For 13 crystals that contain oxygen, the formation energy, minimum direct gap and mean nearest-neighbour distance given below were obtained from optB88-vdW calculations carried out in VASP.

| crystal | structure | formation energy (eV/atom) | minimum direct gap (eV) | mean nearest-neighbour distance (Å) |
|---|---|---|---|---|
| GaPb2SbO6 | P4/mmm | -1.59 | 0.6 | 2.128 |
| Sr2GaSbO6 | P4/mmm | -2.47 | 1.0 | 2.112 |
| MgSb2O6 | C2/m | -1.81 | 1.1 | 1.957 |
| SrTiO3 | R3c | -3.51 | 2.1 | 2.066 |
| LiNb2AgO6 | R3 | -2.38 | 2.1 | 1.985 |
| CdTiO3 | R3c | -2.52 | 2.4 | 1.955 |
| KLiNb2O6 | R3 | -2.71 | 2.8 | 2.008 |
| Ba3Zr2O7 | I4/mmm | -3.56 | 3.3 | 2.268 |
| Ba2LuSbO6 | Fm-3m | -3.01 | 3.4 | 2.223 |
| MgTiO3 | R3c | -3.28 | 3.5 | 1.900 |
| Ba2YSbO6 | Fm-3m | -3.02 | 3.7 | 2.230 |
| Ba2LaSbO6 | Fm-3m | -2.93 | 4.0 | 2.257 |
| YAlO3 | R-3c | -3.70 | 5.1 | 1.968 |

The largest minimum direct gap in the table belongs to YAlO3 (5.1 eV), the smallest minimum direct gap to GaPb2SbO6 (0.6 eV). Minimum direct gap and formation energy are negatively correlated in this set: crystals whose minimum direct gap is larger mostly have a lower formation energy. The trend does not hold for Ba2LaSbO6 and SrTiO3. Although the minimum direct gap of Ba2LaSbO6, 4.0 eV, is larger than that of SrTiO3, 2.1 eV, the formation energy of Ba2LaSbO6 (-2.93 eV/atom) is higher than that of SrTiO3 (-3.51 eV/atom). The 4 crystals that contain barium have a mean minimum direct gap of 3.6 eV, compared with 2.3 eV for the others.